## Results for crystals that contain calcium, effective electron mass and minimum direct gap

All 14 crystals that contain calcium in the table were run through VASP with SCAN to obtain their effective electron mass and minimum direct gap. Before these calculations, all crystal structures had been relaxed with PBE.

```
crystal	structure	electron mass (mₑ)	minimum direct gap (eV)
Cs5SrCaP3	I-4m2	0.438	0.452
CaMgSO	Pmmm	0.293	1.015
BaCaSn2O6	P4/mmm	0.193	1.522
BaCaSn2O6	P4mm	0.192	1.557
Ca2Bi2O5	P2_1/c	0.865	2.222
CaSnBi2O6	R-3	0.556	3.005
Ca2ZrSnO6	P4/mmm	0.330	3.607
SrCaZr2O6	Cmmm	0.560	3.883
Ca3Zr2O7	I4/mmm	0.560	3.950
Ca2ZrHfO6	R3m	0.473	4.214
BaCaHf2O6	P4mm	0.567	4.289
Ca2ZrHfO6	P4mm	0.563	4.391
CaCO3	Pnma	1.298	5.373
CaCO3	Ama2	1.037	5.504
```

CaCO3 (Pnma) has the largest effective electron mass of the set, 1.298 mₑ, while the smallest effective electron mass is that of BaCaSn2O6 (P4mm), 0.192 mₑ. As a rule, though with exceptions, the minimum direct gap is larger in crystals whose effective electron mass is larger.

Not every pair follows the tendency. The effective electron mass of Ca2Bi2O5 is larger than that of Ca2ZrHfO6 (R3m) (0.865 mₑ versus 0.473 mₑ), while its minimum direct gap of 2.222 eV is smaller than the 4.214 eV of Ca2ZrHfO6 (R3m). Mean effective electron mass: 0.318 mₑ for the 4 crystals that contain tin, 0.665 mₑ for all others.